Below are the minimum direct gap, electron affinity and ionisation energy of 6 films with (11-20) faces, all calculated in PySCF 2.15.1 at the PBEsol+D3(BJ) level. Structures: relaxed with PBEsol before these calculations.

\begin{tabular}{lrrrrr}
\hline
crystal & crystal structure & film & minimum direct gap (eV) & electron affinity (eV) & ionisation energy (eV) \\
\hline
Al2AsP(11-20) & R3m & 5.9 Å & 0.21 & 5.2 & 5.4 \\
Al3In2P5(11-20) & R3m & 6.0 Å & 0.53 & 5.0 & 5.6 \\
Al2In3As2P3(11-20) & R3m & 8.2 Å & 1.52 & 4.2 & 5.4 \\
Cd2AsCl(11-20) & P3m1 & 4.4 Å & 2.08 & 3.7 & 5.5 \\
HgPbTeS(11-20) & R3m & 9.6 Å & 1.34 & 3.7 & 5.0 \\
HgCdTe2(11-20) & P3m1 & 6.9 Å & 1.62 & 3.6 & 5.2 \\
\hline
\end{tabular}

Cd2AsCl(11-20) has the largest minimum direct gap in the table, 2.08 eV, and Al2AsP(11-20) the smallest, 0.21 eV. The electron affinity mostly falls as the minimum direct gap rises: a larger minimum direct gap tends to come with a smaller electron affinity. Compare Al2In3As2P3(11-20) and HgPbTeS(11-20): the minimum direct gap is 1.52 eV against 1.34 eV, so larger for Al2In3As2P3(11-20), but the electron affinity of Al2In3As2P3(11-20), 4.2 eV, is larger than the 3.7 eV of HgPbTeS(11-20). For the 3 crystals that contain phosphorus, the minimum direct gap averages 0.75 eV. For the others it averages 1.68 eV.